The elastic constant C33 and elastic constant C44 given below were computed for 19 crystals that contain carbon at the PET-OMAD-S level, with UPET used for all runs.

```
crystal    structure  C33 (GPa)  C44 (GPa)
AlW4C3      P6_3/mmc     351.93     120.63
Si3Pb2C5         R3m     347.35      61.77
Ta4WC5          I4/m     666.35     103.16
ZrHf2C2N        P3m1     416.16     185.38
Ti4VC5          R-3m     444.16     180.07
NbWC            P3m1     425.95      73.43
HfTaVC2          R3m     395.71     124.01
Al4TeSeC2        R3m     109.17      20.32
Nb4CN2        I4/mmm     388.24      98.80
SnPb2C          P3m1      81.27       1.78
Al4C3           R-3m     355.92     104.21
Ti2NbCN2        I4mm     516.65     131.98
SiGe3C2     P6_3/mmc     180.50      38.81
TaSiC2         I-42d     264.16      82.39
Si4GeC          P3m1     242.71      51.98
Nb2Ge3C5         R3m     327.32      52.35
HfTa3C4       P4/mmm     650.64     116.17
Ta3SiC2     P6_3/mmc     329.17     189.69
Hf4VC5          R-3m     450.03     195.01
```

Elastic constant C44 and elastic constant C33 follow each other loosely: the crystals with a higher elastic constant C44 are mostly those with a higher elastic constant C33. An exception is found for Ta3SiC2 and Ta4WC5: Ta3SiC2 has the higher elastic constant C44 of the two (189.69 GPa against 103.16 GPa), yet its elastic constant C33 is lower (329.17 GPa against 666.35 GPa). Although the elastic constant C44 is nearly equal for Ta4WC5 (103.16 GPa) and Al4C3 (104.21 GPa), their elastic constant C33 differs clearly: 666.35 GPa against 355.92 GPa.